Maximum zone-centre phonon frequency without LO shift, elastic constant C11 and elastic constant C13 of crystals that contain nitrogen

Take 11 crystals that contain nitrogen. Their maximum zone-centre phonon frequency without LO shift, elastic constant C11 and elastic constant C13, as listed below, were obtained from MACE-MPA-0 calculations in MACE.

| crystal | structure | max. phonon at Γ, no LO shift (cm⁻¹) | C11 (GPa) | C13 (GPa) |
|---|---|---|---|---|
| ZrW4N5 | I4/m | 575.00 | 294 | 231.50 |
| V4MoN5 | R-3m | 421.24 | 387 | 227.66 |
| HfMo3N4 | P4/mmm | 606.90 | 357 | 214.11 |
| TaNbN2 | P4/mmm | 416.98 | 401 | 206.50 |
| TiNbN2 | P3m1 | 573.01 | 314 | 180.47 |
| TiNb4N5 | I4/mmm | 546.28 | 425 | 168.96 |
| HfAlN | P31m | 352.82 | 245 | 128.29 |
| YMgNO | P4/mmm | 509.90 | 285 | 91.75 |
| Mn6PtRuN2 | P4/mmm | 579.26 | 260 | 90.08 |
| Al2GaP2N | P3m1 | 650.16 | 152 | 66.51 |
| Zn3Tl2TeN2 | P6/mmm | 788.75 | 85 | 12.79 |

TiNb4N5 has the highest elastic constant C11 here, 425 GPa. Zn3Tl2TeN2 has the lowest, 85 GPa. Put the elastic constant C11 next to the elastic constant C13. Where the elastic constant C11 is higher, the elastic constant C13 is mostly higher as well. Compare TiNb4N5 with ZrW4N5. The elastic constant C11 is 425 GPa for TiNb4N5 and 294 GPa for ZrW4N5. The elastic constant C13 is 168.96 GPa for TiNb4N5 and 231.50 GPa for ZrW4N5. So here the trend breaks, since the elastic constant C13 of TiNb4N5 is lower. Group the crystals. The 3 that contain niobium have a mean elastic constant C11 of 380 GPa. The remaining ones have a mean of 258 GPa.